Calculated band gap, ionisation energy and electron affinity of films that contain lead

We calculated the band gap, ionisation energy and electron affinity of 13 films that contain lead. The method was HSE06@PBE, and the program was GPAW. The results are in the table. A prior relaxation with r2SCAN supplied the crystal structures.

| crystal | crystal structure | film | band gap (eV) | ionisation energy (eV) | electron affinity (eV) |
|---|---|---|---|---|---|
| PbF2(001) | Pnma | 15.3 Å | 5.623 | 7.301 | 1.68 |
| ZnPbS2(11-20) | R3m | 7.8 Å | 2.471 | 5.700 | 3.23 |
| PbS(001) | rock salt | 8.9 Å | 1.480 | 4.819 | 3.34 |
| Pb2TeSe(001) | C2/m | 21.8 Å | 0.875 | 4.348 | 3.47 |
| CdPbSe2(10-10) | P6_3mc | 3.7 Å | 1.882 | 5.519 | 3.64 |
| PbCl2(010) | Pnma | 4.5 Å | 4.267 | 7.927 | 3.66 |
| MgPb2Te2Se(110) | I4mm | 12.6 Å | 0.994 | 4.686 | 3.69 |
| MgPbTeSe(11-20) | R3m | 6.4 Å | 1.267 | 4.963 | 3.70 |
| PbSnS2(010) | Amm2 | 10.3 Å | 1.527 | 5.235 | 3.71 |
| Pb4TeSe2S(001) | C2/m | 14.2 Å | 1.642 | 5.635 | 3.99 |
| Pb3TeSe2(001) | Immm | 19.8 Å | 0.641 | 4.656 | 4.02 |
| MgPbSeS(11-20) | P-6m2 | 5.9 Å | 1.197 | 5.318 | 4.12 |
| Pb4Te3S(100) | C2/m | 21.8 Å | 1.158 | 5.321 | 4.16 |

Of all the crystals, PbF2(001) reached the largest band gap: 5.623 eV. Pb3TeSe2(001) had the smallest band gap: 0.641 eV. Band gap and ionisation energy tended to rise together. A larger band gap usually came with a higher ionisation energy.

Compare PbS(001) with Pb4Te3S(100). The band gap of PbS(001) was 1.480 eV, that of Pb4Te3S(100) was 1.158 eV. The ionisation energy came to 4.819 eV and 5.321 eV. So the ionisation energy of PbS(001) was lower, against the tendency. Among the crystals that contain selenium, 7 in all, the band gap averaged 1.214 eV. The remaining crystals averaged 2.754 eV.